# Minimum direct gaps for a set of crystals that contain zinc

The table below gives minimum direct gaps for 17 crystals that contain zinc, calculated with TASK using GPAW 26.7.0. The crystal structures were relaxed beforehand with a different method, r2SCAN. Keep in mind that the mean atomic mass is fixed by the formula alone and is not a calculated result.

| crystal | minimum direct gap (eV) | mean atomic mass (u) |
|---|---|---|
| Zn3CdTe4 (Pmm2) | 2.3 | 102.37 |
| Zn5PbTe5S (P3m1) | 1.7 | 100.35 |
| MgZn5Te5S (P3m1) | 1.9 | 85.11 |
| Zn2TeSe (P3m1) | 1.8 | 84.33 |
| ZnSe (zinc blende) | 2.9 | 72.18 |
| LiZnSb (P6_3mc) | 1.3 | 64.69 |
| ZnCd3O4 (Cmmm) | 0.7 | 58.33 |
| ZnBeSe2 (Pmn2_1) | 3.8 | 58.08 |
| Zn2BeSe2S (Imm2) | 3.6 | 54.96 |
| ZnO (wurtzite) | 2.0 | 40.69 |
| ZnGeO3 (R-3c) | 2.8 | 37.20 |
| ZnO2 (Pa-3) | 3.6 | 32.46 |
| MgZnO2 (Pmmn) | 4.7 | 30.42 |
| Mg3ZnGe2O8 (R-3m) | 4.2 | 29.40 |
| ZnSiO3 (R-3c) | 4.7 | 28.29 |
| ZnCO3 (R-3c) | 6.2 | 25.08 |
| Mg3ZnSi2O8 (R-3m) | 5.8 | 23.03 |

Across the table, a larger minimum direct gap tends to go with a lower mean atomic mass. Compare Zn3CdTe4 with ZnCd3O4. Although Zn3CdTe4 has the larger minimum direct gap (2.3 eV, against 0.7 eV), its mean atomic mass of 102.37 u is higher than the 58.33 u of ZnCd3O4. Likewise, the minimum direct gap of MgZn5Te5S (1.9 eV) is larger than the minimum direct gap of LiZnSb (1.3 eV), whereas the mean atomic mass of MgZn5Te5S (85.11 u) is higher than that of LiZnSb (64.69 u). The largest minimum direct gap here is that of ZnCO3, 6.2 eV, and the smallest is that of ZnCd3O4, 0.7 eV. Take the series ZnCO3 6.2 eV, ZnSiO3 4.7 eV, ZnGeO3 2.8 eV. One element is replaced by the next one down its group each time, and each step lowers the minimum direct gap. Averaging the minimum direct gap over the 4 crystals that contain tellurium gives 1.9 eV. The same average over the other crystals gives 3.6 eV.